The Fermi velocity and density of states near the Fermi level of crystals of space group P4/mmm

The values in the table below are the Fermi velocity and density of states near the Fermi level of 14 crystals of space group P4/mmm, calculated with LAK using VASP 6.6.1. The geometries come from an earlier relaxation with PBE, not from these calculations. I included the mean atomic mass, though it comes from the formula alone and not from the calculations.

```
crystal  mean Fermi velocity (×10⁵ m/s)  mean atomic mass (u)  DOS within 0.2 eV of the Fermi level (states/eV per atom)
FeNiAu2                           3.004                   127                                                      0.911
CoCuHg2                           3.828                   131                                                      0.648
ZrVN2                             4.444                    43                                                      0.348
NiPt                              4.593                   127                                                      0.824
CuW                               4.620                   124                                                      0.801
Al2NiRh                           5.085                    54                                                      0.524
CrMoC2                            5.106                    43                                                      0.334
Fe3Co                             5.199                    57                                                      0.355
Al2CoCu                           5.842                    44                                                      0.347
NaHgCl2                           6.367                    74                                                      0.262
Pt2SiGe                           6.547                   123                                                      0.465
TaMoC2                            7.049                    75                                                      0.456
Al2RhRu                           7.372                    64                                                      0.308
ZrHfN2                           10.110                    74                                                      0.310
```

The highest Fermi velocity belongs to ZrHfN2 and the lowest Fermi velocity belongs to FeNiAu2, with values of 10.110 ×10⁵ m/s and 3.004 ×10⁵ m/s. The density of states near the Fermi level and the Fermi velocity broadly run against each other here, so that a higher density of states near the Fermi level usually comes with a lower Fermi velocity.

Pt2SiGe and CrMoC2 go against the trend. With a density of states near the Fermi level of 0.465 states/eV per atom, Pt2SiGe lies above CrMoC2 at 0.334 states/eV per atom, while its Fermi velocity is higher, at 6.547 ×10⁵ m/s against 5.106 ×10⁵ m/s. Averaged over the 3 crystals that contain nickel, the Fermi velocity is 4.227 ×10⁵ m/s, compared with 6.044 ×10⁵ m/s for the rest.